Computed band gap, shear modulus and bulk modulus for crystals that contain hydrogen

Calculations with PBE in the unnamed code have now been completed for 7 crystals that contain hydrogen, and the table presents the resulting band gap, shear modulus and bulk modulus.

| crystal | structure | band gap (eV) | shear modulus (GPa) | bulk modulus (GPa) |
|---|---|---|---|---|
| NaLi3H8Cl4O4 | C2/m | 5.173 | 12 | 23.58 |
| Na4LiH5 | I4/mmm | 3.649 | 21 | 24.50 |
| LaHO | Fddd | 2.254 | 35 | 83.33 |
| YHO | Fddd | 2.213 | 48 | 102.50 |
| AgHF2 | R-3m | 1.700 | 5 | 36.78 |
| ScHO | Fddd | 1.674 | 56 | 123.43 |
| AuHO | Fddd | 0.000 | 31 | 103.90 |

The largest band gap in the table belongs to NaLi3H8Cl4O4 (5.173 eV), the smallest to AuHO (0.000 eV). A larger band gap is, for the most part, accompanied by a lower bulk modulus. This does not hold for LaHO and AgHF2. The band gap is 2.254 eV for LaHO and 1.700 eV for AgHF2, while the bulk modulus is 83.33 GPa and 36.78 GPa, so the bulk modulus of LaHO is higher. For AgHF2 and ScHO, the band gaps agree closely, at 1.700 eV and 1.674 eV, whereas the bulk moduli, 36.78 GPa and 123.43 GPa, are clearly distinct. Along ScHO 1.674 eV, YHO 2.213 eV, LaHO 2.254 eV, where a single element descends its group, each step brings an increase in the band gap.